## Table of crystals that contain gallium with formation energy, density and volume per atom

This table covers 11 crystals that contain gallium. It shows the formation energy, density and volume per atom of each. The values were computed with MACE-MPA-0+D3(BJ), using MACE.

| crystal | structure | formation energy (eV/atom) | density (g/cm³) | volume per atom (Å³) |
|---|---|---|---|---|
| YGaO3 | R32 | -2.804 | 5.600 | 12.3 |
| LiGaO2 | P4_12_12 | -2.213 | 3.965 | 11.4 |
| Ga2InBiO6 | R3 | -1.813 | 7.910 | 11.7 |
| Zn2GaIn3O8 | R-3m | -1.769 | 6.452 | 12.4 |
| Al5GaN6 | P31m | -1.397 | 3.768 | 10.6 |
| GaCuCl4 | C2/m | -0.978 | 3.403 | 22.4 |
| AlGaS3 | C2/m | -0.967 | 3.411 | 18.8 |
| Ga9In3TeSe2S9 | P31m | -0.617 | 4.373 | 24.5 |
| GaIn3Se2S2 | R3m | -0.550 | 4.876 | 27.1 |
| GaInN2 | Pmc2_1 | -0.319 | 6.585 | 13.4 |
| Ga4As2PN | I-4 | -0.294 | 5.248 | 18.7 |

The largest volume per atom belongs to GaIn3Se2S2, with 27.1 Å³. The smallest belongs to Al5GaN6, with 10.6 Å³. The volume per atom mostly grows with the formation energy. A few crystals may break this pattern. Al5GaN6 and YGaO3 go against this tendency. Al5GaN6 has the higher formation energy, -1.397 eV/atom against -2.804 eV/atom. Yet its volume per atom is smaller, 10.6 Å³ against 12.3 Å³. GaInN2 and GaCuCl4 likewise go against the tendency. The formation energy of GaInN2 (-0.319 eV/atom) is higher than that of GaCuCl4 (-0.978 eV/atom). Even so, the volume per atom of GaInN2 (13.4 Å³) is smaller than that of GaCuCl4 (22.4 Å³). Among the crystals here, 3 contain sulfur. For these, the volume per atom averages 23.5 Å³. For all others it averages 14.1 Å³.